We calculated the heat capacity at 300 K, linear thermal expansion coefficient at 300 K, longitudinal speed of sound and Grüneisen parameter for 9 crystals of space group Pm-3m that contain hydrogen with PBEsol in VASP 6.6.1, and the results are listed below.

```
crystal  isobaric heat capacity at 300 K (J/(K·mol of atoms))  linear thermal expansion at 300 K (×10⁻⁶/K)  longitudinal speed of sound (km/s)  Grüneisen parameter at 300 K
Cs4HF3                                                     24                                         38.4                                2.78                           1.7
K4HCl3                                                     25                                         44.9                                4.10                           1.8
K4H3Cl                                                     22                                         39.0                                4.38                           1.4
K4HF3                                                      23                                         35.6                                4.65                           1.6
Lu3TiH8                                                    10                                          5.7                                4.80                           1.0
LuTi3H8                                                    10                                          5.4                                5.64                           1.0
Na4HF3                                                     22                                         33.0                                5.73                           1.5
Ti3NbH8                                                     9                                          4.6                                6.04                           1.0
TiNb3H8                                                     9                                          4.4                                6.75                           1.1
```

- Of all the crystals in the table, TiNb3H8 has the highest longitudinal speed of sound, 6.75 km/s, and Cs4HF3 has the lowest, 2.78 km/s.
- Crystals with a higher longitudinal speed of sound mostly have a smaller linear thermal expansion coefficient at 300 K.
- K4HCl3 and Cs4HF3 go against this. With 4.10 km/s, K4HCl3 has the higher longitudinal speed of sound (for Cs4HF3 it is 2.78 km/s), but the linear thermal expansion coefficient at 300 K of K4HCl3, 44.9 ×10⁻⁶/K, is larger than that of Cs4HF3, 38.4 ×10⁻⁶/K.